The table below lists the bulk modulus, volume per atom and Poisson's ratio of 20 crystals that contain arsenic. All values were calculated with rVV10 using the unnamed plane-wave code.

\begin{tabular}{lrrr}
\hline
crystal & bulk modulus (GPa) & volume per atom (Å³) & Poisson's ratio \\
\hline
BiSb2AsS6 (Cm) & 24.64 & 25.3 & 0.328 \\
AsNF2 (Cmc2\_1) & 16.97 & 15.2 & 0.339 \\
BiAsTe3 (C2/m) & 34.05 & 33.2 & 0.271 \\
As3PSe6 (Pm) & 31.49 & 24.5 & 0.253 \\
ZnAlGaSiAs4 (I-4) & 63.31 & 23.2 & 0.239 \\
SnAs2H22C16Br6F2 (P-1) & 10.63 & 13.5 & 0.336 \\
AsP3Te6 (Cm) & 30.40 & 28.5 & 0.293 \\
SbAsS3 (C2/m) & 24.83 & 24.2 & 0.317 \\
ZnAl2SiAs4 (I-42m) & 64.99 & 23.2 & 0.244 \\
CdAsSe3 (R-3) & 30.77 & 26.6 & 0.300 \\
As4Te4SeS (P2/m) & 37.77 & 27.4 & 0.253 \\
AsPTe3 (P2/m) & 38.16 & 28.5 & 0.259 \\
Mg2AsPSe6 (R3) & 28.81 & 25.0 & 0.258 \\
Ge3As2P (C2/m) & 36.94 & 23.7 & 0.225 \\
SbAsTe3 (C2/m) & 35.59 & 32.0 & 0.256 \\
Bi5AsTe3Se3 (P3m1) & 38.63 & 32.3 & 0.264 \\
PbAs2Te2Se2 (R-3m) & 40.17 & 28.5 & 0.252 \\
AsPTe3 (C2/m) & 38.33 & 28.5 & 0.256 \\
BAs (zinc blende) & 127.48 & 14.1 & 0.134 \\
As3PTe6 (Pm) & 31.32 & 29.6 & 0.251 \\
\hline
\end{tabular}

The Poisson's ratio tends to be lower where the bulk modulus is higher. The tendency does not hold for Bi5AsTe3Se3 and As3PTe6. Here Bi5AsTe3Se3 has the higher bulk modulus (38.63 GPa, against 31.32 GPa for As3PTe6), but its Poisson's ratio, 0.264, is higher than the 0.251 found for As3PTe6. The values of the bulk modulus extend from 10.63 GPa, obtained for SnAs2H22C16Br6F2, up to 127.48 GPa, obtained for BAs.